## Crystals of space group R-3m: elastic constant C12 and elastic constant C33

This table shows the elastic constant C12 and elastic constant C33 of 9 crystals of space group R-3m. None of the values is measured: all were calculated in VASP with r2SCAN.

| crystal | C12 (GPa) | C33 (GPa) |
|---|---|---|
| YSc2InN4 | 109.0 | 382.34 |
| Y3InN4 | 101.8 | 328.52 |
| Ir3Pb2Se2 | 81.7 | 106.55 |
| MnS | 49.9 | 142.91 |
| ScTlSe2 | 25.3 | 87.69 |
| LaTlSe2 | 23.2 | 55.50 |
| YTlSe2 | 22.8 | 73.76 |
| InBiTe2 | 15.6 | 42.27 |
| K4CdAs2 | 9.6 | 39.88 |

There is a tendency in the table for the elastic constant C33 to be higher where the elastic constant C12 is higher. The tendency is not without exceptions. Compare Ir3Pb2Se2 with MnS: the elastic constant C12 of Ir3Pb2Se2, 81.7 GPa, is higher than the 49.9 GPa of MnS, and yet the elastic constant C33 of Ir3Pb2Se2, 106.55 GPa, is lower than that of MnS, 142.91 GPa.